## Results for point defects in crystals that contain tantalum: density of states near the Fermi level, maximum shift of a host atom and outward shift of the neighbours

In the table below are the density of states near the Fermi level, maximum shift of a host atom and outward shift of the neighbours of 12 point defects in crystals that contain tantalum. These values were not taken from elsewhere but calculated by us with PBEsol in the unnamed plane-wave code.

```
crystal,crystal structure,defect,DOS within 0.4 eV of the Fermi level (states/eV per atom),max. shift of a host atom (Å),mean outward shift of neighbours (Å)
TiTaNb2C4,P4mm,"Ti vacancy, cell of 31 atoms",0.29,0.1,0.060
ZrTa4C5,R-3m,"C vacancy (site 2 of 3), cell of 39 atoms",0.31,0.1,0.055
Ta5NbC3,Cm,"Ta vacancy (site 2 of 5), cell of 35 atoms",0.43,0.1,0.050
TaAl4Ir5,P4/mmm,"Al-on-Ir antisite (8-fold site), cell of 40 atoms",0.25,0.0,0.048
TaAlCu2,P4/mmm,"Al-on-Cu antisite, cell of 32 atoms",0.45,0.1,0.020
TaNi5,F-43m,"Ni-on-Ta antisite, cell of 24 atoms",1.26,0.0,0.004
TaMo3Se8,–,"Se vacancy (site 2 of 4), sheet, cell of 35 atoms",0.46,0.1,-0.003
TaCo3Ni3Mo,Amm2,"Co-on-Mo antisite, cell of 32 atoms",0.85,0.0,-0.019
Ta8Pt,I4/mmm,"Ta vacancy (14-fold site), cell of 26 atoms",0.83,0.2,-0.027
Hf5TaCN5,P3m1,"N vacancy (site 1 of 5), cell of 35 atoms",0.30,0.1,-0.029
TaNbAsP,Imm2,"Nb vacancy, cell of 35 atoms",0.39,0.1,-0.035
TaAgS3,Cmcm,"Ta-on-Ag antisite, cell of 30 atoms",0.26,0.6,-0.187
```

Among these crystals, the Ni-on-Ta antisite in TaNi5 has the highest density of states near the Fermi level, at 1.26 states/eV per atom, while the Al-on-Ir antisite in TaAl4Ir5 has the lowest, at 0.25 states/eV per atom. Within this set, the density of states near the Fermi level does not follow the maximum shift of a host atom in any recognisable way.